Calculations with WC, run in SIESTA, provide the band gap, volume per atom and maximum zone-centre phonon frequency without LO shift of the 14 crystals that contain lutetium listed below.

```
crystal,structure,band gap (eV),volume per atom (Å³),"max. phonon at Γ, no LO shift (cm⁻¹)"
LuSc2N3,Immm,0.0,11.8,563
LuBi,rock salt,0.0,28.9,121
LuYO3,I4/mcm,1.9,13.6,843
LuH2,fluorite,0.0,10.1,1237
K2LiLuCl6,R-3m,5.0,26.4,378
LaLuO3,I4/mcm,2.3,14.4,761
LuScO3,I4/mcm,0.8,13.0,923
LuTeF,R-3m,0.2,22.6,435
LuMg2,P6_3/mmc,0.0,24.5,233
LuAg,CsCl type,0.0,21.4,122
Li2Lu,cubic Laves,0.0,21.6,452
LuAl2,cubic Laves,0.0,18.8,446
LuTaO4,Cmmm,2.6,12.7,812
Rb2LiLuCl6,R-3m,5.1,27.1,362
```

The extremes of the maximum zone-centre phonon frequency without LO shift in this set are LuH2, at 1237 cm⁻¹, and LuBi, at 121 cm⁻¹, the former being the highest and the latter the lowest. A larger volume per atom is usually accompanied by a lower maximum zone-centre phonon frequency without LO shift in this table. Not every pair follows the trend. LuYO3, whose volume per atom is larger than that of LuSc2N3 (13.6 Å³ versus 11.8 Å³), has a maximum zone-centre phonon frequency without LO shift of 843 cm⁻¹, which is higher than the 563 cm⁻¹ found for LuSc2N3.